Computed distance to the site's neighbours and change in volume per atom for a set of point defects in crystals that contain aluminium

Here you find 15 point defects in crystals that contain aluminium with their distance to the site's neighbours and change in volume per atom, each calculated with PBE in GPAW 26.7.0.

```
crystal    crystal structure                                              defect  mean distance to neighbours (Å)  change in volume (%)
V4AlC3              P6_3/mmc                                             5.56% B                           2.1292                   0.3
GaAlAs2                   Cm                          Mg-doped, cell of 24 atoms                           2.5719                   1.2
AlAuO2              P6_3/mmc                          Si-doped, cell of 32 atoms                           1.8492                   0.4
AlGa7As8                  Cm                                            12.5% Ge                           2.4757                   0.4
AlGaSbAs                P3m1                          Sn-doped, cell of 36 atoms                           2.7676                   1.6
AlGa5As6                C222                          Fe-doped, cell of 24 atoms                           2.4267                  −0.6
Al3Ga3Fe2               P2/m                          Li-doped, cell of 32 atoms                           2.5709                  −0.4
Zn2Al5                  C2/m                                            6.67% Ge                           2.8692                   0.6
ScAl3                 P4/mmm   16.7% Ge, −1.5% biaxial strain in the (001) plane                           2.8985                   1.8
Nb6AlIn                 Pm-3                                            16.7% Ta                           3.0468                   0.2
ZnAl2                  P-3m1      25% Ga, −3% biaxial strain in the (0001) plane                           2.8577                   2.0
Ga3AlAs4                  Cm                          Pb-doped, cell of 32 atoms                           2.7415                   2.7
AlAg                 WC type  12.5% Si, −0.8% biaxial strain in the (0001) plane                           2.8664                   0.2
Al7Cd                   P2/m                                            2.38% Zn                           2.8830                   0.0
BaAl4                   Immm       20% Rb, −3% biaxial strain in the (100) plane                           3.5243                  −0.2
```

BaAl4 with 20% Rb has the largest distance to the site's neighbours in the table, 3.5243 Å, and Si-doped AlAuO2 has the smallest, 1.8492 Å. The change in volume per atom and the distance to the site's neighbours show no clear relation in this table.